**Effective electron mass, formation energy and minimum direct gap for a set of crystals that contain magnesium**

The table lists the effective electron mass, formation energy and minimum direct gap of 16 crystals that contain magnesium, calculated with PBEsol in VASP.

| crystal | structure | electron mass (mₑ) | formation energy (eV/atom) | minimum direct gap (eV) |
|---|---|---|---|---|
| MgZn2Hg2Te5 | I-4m2 | 0.04 | -0.3625 | 0.34 |
| CaMgW2S8 | I-4 | 0.68 | -0.7015 | 0.48 |
| SrYbMg4Sb4 | P2/m | 0.26 | -0.7340 | 0.70 |
| MgCoGeO4 | Imma | 0.54 | -1.7742 | 0.77 |
| Mg2Cd3SeS4 | Imm2 | 0.29 | -0.8685 | 0.81 |
| MgCd4Te5 | I-4m2 | 0.08 | -0.4657 | 0.93 |
| Mg3Cd3SeS5 | Pmm2 | 0.25 | -0.9631 | 0.95 |
| Mg2HgO3 | P-3m1 | 0.21 | -1.8901 | 1.05 |
| Mg3CdO4 | P3m1 | 0.31 | -2.2554 | 1.17 |
| Mg3Zn4O7 | Imm2 | 0.25 | -2.0029 | 1.55 |
| Mg6TeSe2S3 | Cm | 0.22 | -1.2326 | 1.96 |
| Mg8Te7Se | Pmm2 | 0.18 | -0.8637 | 2.13 |
| Mg6TeSeS4 | P3 | 0.23 | -1.2695 | 2.61 |
| Mg5ZnO6 | Cm | 0.32 | -2.5390 | 2.87 |
| Mg3TeO6 | R-3 | 0.41 | -2.2460 | 3.32 |
| Mg2ScAl3O8 | R-3m | 0.44 | -3.1311 | 4.47 |

There is a general trend in the table. When the formation energy is higher, the minimum direct gap is in most cases smaller. Compare Mg8Te7Se with MgCoGeO4: the formation energy is higher for Mg8Te7Se (-0.8637 eV/atom) than for MgCoGeO4 (-1.7742 eV/atom), while the minimum direct gap of Mg8Te7Se (2.13 eV) is larger than that of MgCoGeO4 (0.77 eV). This is an exception to the tendency. With 4.47 eV, the minimum direct gap of Mg2ScAl3O8 is the largest in the table. The minimum direct gap of MgZn2Hg2Te5, 0.34 eV, is the smallest.